## Volume per atom and minimum optical phonon frequency for crystals that contain oxygen: calculated values

For 9 crystals that contain oxygen, the volume per atom and minimum optical phonon frequency were calculated with SevenNet-0, using SevenNet 0.13.0, and are collected in the following table.

| crystal | structure | volume per atom (Å³) | min. optical phonon at Γ (cm⁻¹) |
|---|---|---|---|
| Pb2As2O7 | Fd-3m | 13.047 | −125 |
| HfSnO4 | P-4m2 | 11.665 | −39 |
| LaSc2FeO6 | R32 | 12.804 | −196 |
| ZrTi2NbO8 | I-4m2 | 12.368 | 72 |
| SrTi2PbO6 | Imm2 | 12.661 | −41 |
| TiSi2SnO8 | P3 | 19.546 | −31 |
| Ca2PH3O6 | P-62m | 10.848 | 98 |
| HfGeO4 | Pc | 10.732 | 102 |
| YTaPb2O6 | P4/mmm | 15.129 | −269 |

A tendency can be seen for the volume per atom to be smaller where the minimum optical phonon frequency is higher. Against this tendency, TiSi2SnO8 has a higher minimum optical phonon frequency than LaSc2FeO6 (−31 cm⁻¹ against −196 cm⁻¹) and still a larger volume per atom (19.546 Å³ against 12.804 Å³). The mean minimum optical phonon frequency is −145 cm⁻¹ among the 3 crystals that contain lead and 1 cm⁻¹ among the others. The minimum optical phonon frequency is highest for HfGeO4 (102 cm⁻¹) and lowest for YTaPb2O6 (−269 cm⁻¹).

In the phonon table, imaginary frequencies have been written as negative values. When one of these is found, the structure cannot be regarded as stable in its present form.